Crystals of two elements compared by product of resistivity and mean free path and net spin moment per atom

Here 14 crystals of two elements appear with their product of resistivity and mean free path and net spin moment per atom, each computed with PBE using VASP 6.6.1.

\begin{tabular}{lrrr}
\hline
crystal & structure & resistivity × mean free path (×10⁻¹⁶ Ω m²) & net moment per atom (μB) \\
\hline
FeB & Cmcm & 6.566 & 0.693 \\
TiMo & P4/mmm & 5.668 & 0.123 \\
TiAu & Pmma & 12.664 & 0.455 \\
Co3Ir & Imm2 & 7.710 & 1.310 \\
Ni3Pt & Pmmm & 5.385 & 0.592 \\
Co3Cu & P-6m2 & 7.525 & 1.193 \\
Co3Re & Imm2 & 7.192 & 0.660 \\
Ni3Pd & Pmmm & 5.502 & 0.584 \\
FeNi3 & I4/mmm & 7.819 & 1.143 \\
Mn3Ge & Cu3Au type & 9.876 & 1.321 \\
Co3Rh & R-3m & 5.741 & 1.440 \\
CrAu4 & I4/m & 10.967 & 0.763 \\
Co3Au & Cu3Au type & 6.566 & 1.312 \\
Al3Co & R-3m & 9.555 & 0.140 \\
\hline
\end{tabular}

Ni3Pt shows the smallest product of resistivity and mean free path, 5.385 ×10⁻¹⁶ Ω m², and TiAu the largest, 12.664 ×10⁻¹⁶ Ω m². The product of resistivity and mean free path and the net spin moment per atom show no clear relation in this table.